The table below lists the shear modulus, elastic constant C11 and transverse speed of sound of 13 crystals of two elements, all calculated with optB88-vdW in VASP.

| crystal | structure | shear modulus (GPa) | C11 (GPa) | transverse speed of sound (km/s) |
|---|---|---|---|---|
| BN | wurtzite | 385 | 931.3 | 10.557 |
| ZrN | rock salt | 149 | 544.9 | 4.555 |
| FeIr3 | Cu3Au type | 155 | 426.4 | 2.881 |
| HfIr3 | Cu3Au type | 152 | 415.1 | 2.758 |
| NbMo2 | I4/mmm | 96 | 409.2 | 3.167 |
| FeCo3 | Cu3Au type | 87 | 272.8 | 3.141 |
| InMo3 | P4/mmm | 67 | 231.4 | 2.633 |
| TiAl | P4/mmm | 67 | 193.4 | 4.160 |
| YBi | rock salt | 33 | 137.7 | 2.052 |
| Zn3Pt | P-6m2 | 29 | 131.7 | 1.649 |
| YIn3 | Cu3Au type | 24 | 84.8 | 1.827 |
| GaSb | zinc blende | 28 | 71.7 | 2.282 |
| YSn3 | Cu3Au type | 16 | 68.7 | 1.506 |

There is a general tendency for the transverse speed of sound to be higher when the elastic constant C11 is higher, but it is a tendency, not a strict rule. HfIr3 and TiAl go against the trend. The elastic constant C11 is higher for HfIr3 (415.1 GPa versus 193.4 GPa), but the transverse speed of sound of HfIr3 (2.758 km/s) is lower than that of TiAl (4.160 km/s). We see the same kind of exception with FeIr3 and NbMo2. Although the elastic constant C11 of FeIr3 is higher (426.4 GPa against 409.2 GPa), its transverse speed of sound is lower: 2.881 km/s for FeIr3 versus 3.167 km/s for NbMo2.